**Band gap, density of states near the Fermi level and mean nearest-neighbour distance of films that contain sulfur**

The table below collects the band gap, density of states near the Fermi level and mean nearest-neighbour distance for 8 films that contain sulfur, computed with PBEsol in VASP.

| crystal | crystal structure | film | band gap (eV) | DOS within 0.2 eV of the Fermi level (states/eV per atom) | mean nearest-neighbour distance (Å) |
|---|---|---|---|---|---|
| Te3S2(100) | – | 11 Å, S at the surface | 0.0 | 0.588 | 2.7006 |
| NiS(11-20) | R3m | 18.8 Å | 0.0 | 0.446 | 2.1992 |
| YScS2(001) | – | 11 Å, Sc at the surface | 0.0 | 0.668 | 2.6072 |
| Al2CS(11-20) | R3m | 10.2 Å | 0.0 | 0.251 | 1.9655 |
| ZnAsS(010) | Pnma | 5.5 Å | 0.0 | 0.366 | 2.3269 |
| Pt2Te2SeS(11-20) | P3m1 | 3.9 Å | 0.0 | 0.472 | 2.4335 |
| CsCoCuS2(100) | I-4m2 | 7.7 Å | 0.0 | 0.657 | 2.4504 |
| Cr2SO3(100) | – | 9 Å, S at the surface | 0.0 | 0.367 | 1.8906 |

Of all the crystals here, Te3S2(100) gives the largest mean nearest-neighbour distance, 2.7006 Å, and Cr2SO3(100) the smallest mean nearest-neighbour distance, 1.8906 Å. On the whole, density of states near the Fermi level and mean nearest-neighbour distance go up together, in the sense that crystals whose density of states near the Fermi level is higher mostly have a larger mean nearest-neighbour distance. One exception is NiS(11-20) against ZnAsS(010): NiS(11-20) has the higher density of states near the Fermi level (0.446 states/eV per atom against 0.366 states/eV per atom), yet its mean nearest-neighbour distance is smaller, 2.1992 Å against 2.3269 Å.